**Table of density and formation energy for crystals that contain antimony**

Using PBEsol in GPAW 26.7.0, we calculate the density and formation energy for each of 9 crystals that contain antimony. The table shows the values.

```
crystal	density (g/cm³)	formation energy (eV/atom)
CuSiSb2 (P4/mmm)	7.14	0.38
AlGa3In2Sb2As4 (C2)	5.26	-0.19
Al3In3Sb2N4 (P3m1)	5.66	-0.10
GaBSbAs (Pmm2)	5.66	0.18
In4B2Sb3As3 (C2)	6.02	0.09
Ga4Sb2AsP (Pm)	5.22	-0.21
TiCdSb2 (R3m)	6.60	0.11
ScGaSb2 (P3m1)	4.69	-0.20
In5SbAs4 (Cm)	5.66	-0.17
```

Ga4Sb2AsP gives the lowest formation energy we find in this table, -0.21 eV/atom, while CuSiSb2 gives the highest formation energy, 0.38 eV/atom. Sorting the rows by density shows that the formation energy mostly grows along with it, so a higher density tends to mean a higher formation energy. In4B2Sb3As3 and GaBSbAs go against this tendency. The density of In4B2Sb3As3 is higher (6.02 g/cm³ against 5.66 g/cm³), yet its formation energy is lower (0.09 eV/atom against 0.18 eV/atom). These calculations leave open whether every crystal here can be made. Some of them exist only on paper.